I've put the shear modulus and elastic constant C11 of 15 crystals that contain hafnium into the table below. The figures come from PET-OMAD-S calculations run in UPET. The mean atomic mass isn't a calculated result, of course: it follows directly from the formula.

```
crystal      structure  shear modulus (GPa)  mean atomic mass (u)  C11 (GPa)
CaHfAu2Sn4      P4/mmm                25.50                135.92        100
HfPd2           I4/mmm                49.01                130.44        195
Hf4CN            I-4m2                89.44                123.33        335
Zr3Hf       Cu3Au type                11.89                113.04         89
Hf2Ge2SeS         P4mm                70.98                102.21        200
HfTaC2          P4/mmm               168.00                 95.87        477
Hf2Si2PBr         P4mm                82.53                 87.34        208
Hf2AgN3           R-3m                80.31                 84.48        316
Sc3Hf            P-6m2                29.69                 78.34         98
HfNbC2           P-6m2                68.20                 73.85        407
HfO2              Pa-3               107.72                 70.16        418
HfNb3N4          P-6m2               152.07                 64.15        478
Zr3HfN4          P-6m2               146.68                 63.52        433
HfV5CN5           P3m1               152.96                 42.94        476
HfSi5C6             R3               122.03                 32.58        372
```

If you compare two crystals, the one with the higher shear modulus usually has the higher elastic constant C11 as well. There are exceptions, such as Hf2Si2PBr compared with HfNbC2. The shear modulus is higher for Hf2Si2PBr, at 82.53 GPa rather than 68.20 GPa, and yet the elastic constant C11 is lower, at 208 GPa rather than 407 GPa. Of all the crystals here, HfTaC2 has the highest shear modulus (168.00 GPa) and Zr3Hf the lowest (11.89 GPa).